# Crystals of space group P4mm that contain nitrogen: density of states near the Fermi level and lattice parameter c

The table lists the density of states near the Fermi level and lattice parameter c of 6 crystals of space group P4mm that contain nitrogen, calculated with LDA in Quantum ESPRESSO 7.5.

```
crystal    DOS within 0.2 eV of the Fermi level (states/eV per atom)  c (Å)
HfW2MoN2                                                       0.326  7.705
HfCrW2N2                                                       0.352  7.496
Nb2Cr2CN                                                       0.398  7.162
HfRu2MoN2                                                      0.746  8.247
TiRu2MoN2                                                      0.766  7.899
ZrRu2MoN2                                                      0.768  8.382
```

Lattice parameter c and density of states near the Fermi level mostly change together, with larger lattice parameters c going along with higher densities of states near the Fermi level. The trend does not always hold. HfW2MoN2 has a larger lattice parameter c than Nb2Cr2CN (7.705 Å against 7.162 Å), yet its density of states near the Fermi level is lower: 0.326 states/eV per atom compared with 0.398 states/eV per atom.

The largest lattice parameter c belongs to ZrRu2MoN2 with 8.382 Å, the smallest lattice parameter c to Nb2Cr2CN with 7.162 Å. A mean lattice parameter c of 8.176 Å holds for the 3 crystals that contain ruthenium. The rest average 7.454 Å. Down the group, the lattice parameter c does not change in one direction: TiRu2MoN2 7.899 Å, ZrRu2MoN2 8.382 Å, HfRu2MoN2 8.247 Å.